Crystals of four elements and their minimum optical phonon frequency and maximum zone-centre phonon frequency without LO shift

The table below lists the minimum optical phonon frequency and maximum zone-centre phonon frequency without LO shift of 13 crystals of four elements. All values were calculated with PET-MAD-S 1.6 in UPET.

```
crystal           min. optical phonon at Γ (cm⁻¹)  max. phonon at Γ, no LO shift (cm⁻¹)
YScBN3 (C2/m)                             -833.22                               1210.43
AlIn3B2N6 (Cm)                            -354.57                               1033.24
YAlGa2N4 (Pm)                              126.42                                751.81
Nb2VCN2 (C2)                               276.54                                676.84
Be4CdSe2S3 (R3m)                            45.75                                644.46
VW2CN2 (Cm)                                164.03                                631.56
Ta2NbWS8 (P-1)                            -123.70                                444.68
Rb2Na2Se3S3 (Cm)                            15.07                                430.41
TiTaVSi6 (P2)                              146.71                                408.91
MgZnSeS (R3m)                               74.65                                344.80
RbBaInP2 (P-4m2)                           -70.36                                262.11
InSbAsP (Pmm2)                              70.10                                254.94
ZnCdTeSe (R3m)                              40.57                                202.61
```

For these crystals, the minimum optical phonon frequency was not a useful guide to the maximum zone-centre phonon frequency without LO shift, as the two showed no clear relation.

In the table of phonon frequencies, negative values denoted imaginary frequencies, which indicated that the structure was not stable in the form considered.